## Crystals of space group Pm that contain arsenic and their formation energy, density and volume per atom

This section reports the formation energy, density and volume per atom of 18 crystals of space group Pm that contain arsenic. The values were computed at the PBEsol level using VASP 6.6.1. The mean atomic mass is determined by the formula and does not depend on the calculations.

\begin{tabular}{lrrrr}
\hline
crystal & formation energy (eV/atom) & density (g/cm³) & volume per atom (Å³) & mean atomic mass (u) \\
\hline
Ga5InAs4N2 & -0.14 & 5.72 & 19.2 & 65.93 \\
AlGa3BiAs3 & -0.18 & 5.59 & 24.9 & 83.74 \\
GaIn3SbAs3 & -0.15 & 5.57 & 28.4 & 95.09 \\
Ga6Sb5As & -0.14 & 5.54 & 27.5 & 91.84 \\
AlGa3AsN3 & -0.45 & 5.41 & 13.5 & 44.14 \\
AlGaIn8As10 & -0.21 & 5.39 & 27.2 & 88.22 \\
GaAs2N3 & 0.22 & 5.38 & 13.5 & 43.60 \\
GaIn2SbAsP & -0.12 & 5.32 & 27.4 & 87.84 \\
Sc3Ga2In2AsN8 & -0.66 & 5.28 & 13.6 & 43.18 \\
AlGa4In3As8 & -0.25 & 5.24 & 24.8 & 78.11 \\
AlB3Sb2As2 & 0.31 & 5.14 & 18.3 & 56.60 \\
AlGa2InSbAs3 & -0.23 & 5.12 & 25.5 & 78.47 \\
AlGa2BAs2N2 & -0.23 & 5.05 & 14.6 & 44.39 \\
AlGa7SbAs5P2 & -0.30 & 4.90 & 22.7 & 67.09 \\
Al2Ga4SbAs5 & -0.28 & 4.82 & 23.8 & 69.10 \\
Si3GeSn2As8 & 0.13 & 4.80 & 24.5 & 70.98 \\
Al8InBSb4As6 & -0.13 & 4.28 & 24.8 & 63.90 \\
Al5InSb2As4 & -0.26 & 4.26 & 25.8 & 66.08 \\
\hline
\end{tabular}

Among the 5 entries that contain nitrogen, the mean volume per atom is 14.9 Å³. Among the other entries, it is 25.0 Å³. The table shows a tendency for the mean atomic mass to grow as the volume per atom grows. The tendency does not hold for Al5InSb2As4 and AlGa4In3As8. Of the two, Al5InSb2As4 has the larger volume per atom, at 25.8 Å³ compared with 24.8 Å³. Its mean atomic mass, however, is lower: 66.08 u compared with 78.11 u.